I computed the maximum shift of a host atom, defect formation energy and density of states near the Fermi level of 10 point defects in crystals that contain gold at the PBEsol level with GPAW, and the table below summarizes the values.

```
crystal      crystal structure                                                                   defect  max. shift of a host atom (Å)  defect formation energy (eV)  DOS within 0.4 eV of the Fermi level (states/eV per atom)
In2Au             antifluorite                                         H interstitial, cell of 25 atoms                           0.24                         0.887                                                        0.3
Ba2AuPtAs2               P-6m2                                      Au-on-Pt antisite, cell of 24 atoms                           0.08                        -0.019                                                        0.3
Ga2InAu2              P6_3/mmc                                         B interstitial, cell of 31 atoms                           0.69                         2.386                                                        0.3
LuInAu2                Heusler                                             In vacancy, cell of 31 atoms                           0.12                         1.859                                                        0.4
Li4Au2SiSn                 R3m                                             Sn vacancy, cell of 31 atoms                           0.78                         1.343                                                        0.3
Cu3AuSn2Bi2               P3m1                                      Sn-on-Au antisite, cell of 32 atoms                           0.15                         0.749                                                        0.4
Ga2Au             antifluorite                                         H interstitial, cell of 25 atoms                           0.31                         0.863                                                        0.3
CdAu                      R-3m                                             Cd vacancy, cell of 31 atoms                           0.10                         0.369                                                        0.3
Li4GaAu2As                 R3m  Au-on-Li antisite (next to 3 As, 4 Au, 3 Ga and 4 Li), cell of 32 atoms                           0.28                         0.863                                                        0.2
CoAu3               Cu3Au type                                             Co vacancy, cell of 31 atoms                           0.01                        -0.721                                                        1.1
```

- Of the crystals in the table, the B interstitial in Ga2InAu2 has the highest defect formation energy (2.386 eV) and the Co vacancy in CoAu3 the lowest (-0.721 eV).
- Looking at the maximum shifts of a host atom and defect formation energies together, a larger maximum shift of a host atom is mostly accompanied by a higher defect formation energy.
- For the H interstitial in Ga2Au and the In vacancy in LuInAu2, the trend is reversed: the H interstitial in Ga2Au has the larger maximum shift of a host atom of the two (0.31 Å and 0.12 Å), but the defect formation energy of the H interstitial in Ga2Au (0.863 eV) is lower than that of the In vacancy in LuInAu2 (1.859 eV).

The defect energies are for neutral defects, taking the pure elements as the source and sink of exchanged atoms.